**Calculated mean nearest-neighbour distance and surface energy for films that contain iron**

We calculated mean nearest-neighbour distance and surface energy for 8 films that contain iron. The runs used PET-OMat-S in UPET 0.3.1. Results are in the table.

| crystal | crystal structure | film | mean nearest-neighbour distance (Å) | surface energy (J/m²) |
|---|---|---|---|---|
| Fe2TeO6(001) | P4_2/mnm | 9.0 Å | 1.94 | 1.2 |
| LiFeP(100) | P4/nmm | 7.3 Å | 2.30 | 1.5 |
| FeCoPt2(110) | Pmmm | 4.4 Å | 2.57 | 1.6 |
| FeNiPt2(110) | Pmmm | 6.5 Å | 2.60 | 1.7 |
| MnFe2Ni3(110) | Pmmm | 4.0 Å | 2.39 | 2.0 |
| FeRu2Si(110) | Heusler | 8.3 Å | 2.50 | 2.1 |
| FeNi3B2(110) | Fmm2 | 3.6 Å | 1.94 | 2.2 |
| FeCo8(100) | I4/mmm | 3.7 Å | 2.34 | 2.5 |

The surface energy of FeCo8(100) is the highest in the set (2.5 J/m²). The surface energy of Fe2TeO6(001) is the lowest (1.2 J/m²). The mean nearest-neighbour distance does not follow the surface energy in any clear way in this set.